For 12 films with (110) faces, the mean nearest-neighbour distance, surface energy and work function were calculated with r2SCAN using the unnamed code, and the results are given below.

| crystal | crystal structure | film | mean nearest-neighbour distance (Å) | surface energy (J/m²) | work function (eV) |
|---|---|---|---|---|---|
| Nb8In(110) | I4/mmm | 13.9 Å | 2.7988 | 2.582 | 4.513 |
| Al3NiRu(110) | I4mm | 6.5 Å | 2.4742 | 1.728 | 4.684 |
| TiSiGe(110) | F222 | 6.3 Å | 2.4569 | 1.575 | 4.728 |
| BAs(110) | zinc blende | 5.1 Å | 2.0417 | 1.639 | 5.701 |
| Al5Ni2PtRu2(110) | P4/mmm | 6.4 Å | 2.4856 | 1.825 | 4.762 |
| NbP(110) | I4_1md | 4.7 Å | 2.4899 | 2.086 | 4.612 |
| Ac(110) | fcc | 11.7 Å | 3.8972 | 0.704 | 2.729 |
| Ti(110) | fcc | 14.3 Å | 2.8187 | 2.013 | 3.286 |
| Hf2InPt2Sb(110) | I-42d | 6.7 Å | 2.6957 | 1.848 | 4.345 |
| ScRh(110) | CsCl type | 9.0 Å | 2.7117 | 1.740 | 4.082 |
| Sc2Ta2GaAs(110) | F222 | 6.8 Å | 2.7012 | 1.985 | 3.544 |
| CrAl(110) | P4/nmm | 12.6 Å | 2.4335 | 2.088 | 4.667 |

The work function and the mean nearest-neighbour distance tend to move in opposite directions: a larger work function usually goes with a smaller mean nearest-neighbour distance. Compared with CrAl(110), Al5Ni2PtRu2(110) has a larger work function (4.762 eV against 4.667 eV) but a larger mean nearest-neighbour distance (2.4856 Å against 2.4335 Å), which runs against the trend. Among these crystals, the mean nearest-neighbour distance is largest for Ac(110) (3.8972 Å) and smallest for BAs(110) (2.0417 Å).